The table below lists density and mean nearest-neighbour distance for 9 crystals that contain molybdenum, calculated with PBEsol in Quantum ESPRESSO 7.5. Unlike the other columns, the mean atomic mass is taken from the formula rather than calculated.

| crystal | structure | density (g/cm³) | mean atomic mass (u) | mean nearest-neighbour distance (Å) |
|---|---|---|---|---|
| Hf3MoN2 | Imm2 | 12.64 | 109.9 | 2.130 |
| Ta2Ru3MoSi3 | Amm2 | 10.99 | 93.9 | 2.483 |
| VMo3 | Fm-3m | 9.59 | 84.7 | 2.670 |
| Zr2Ru3MoSi3 | Amm2 | 8.23 | 74.0 | 2.515 |
| Hf3Nb2Mo3N8 | Pm | 10.89 | 70.1 | 2.199 |
| WMo2N3 | P6_3/mmc | 11.75 | 69.6 | 2.158 |
| TiMoN | I-4m2 | 7.48 | 52.6 | 2.059 |
| W3MoO12 | P4mm | 6.25 | 52.5 | 1.824 |
| TiMoCN | Pm | 7.17 | 42.5 | 2.082 |

Crystals with a larger mean nearest-neighbour distance tend to have a higher mean atomic mass as well, though not in every case. The tendency does not hold for Zr2Ru3MoSi3 and Hf3MoN2. Although Zr2Ru3MoSi3 has the larger mean nearest-neighbour distance, 2.515 Å compared with 2.130 Å, its mean atomic mass of 74.0 u is lower than the 109.9 u of Hf3MoN2. It should be kept in mind that calculations like these do not show which of the crystals can be made. Some have so far been described only on paper.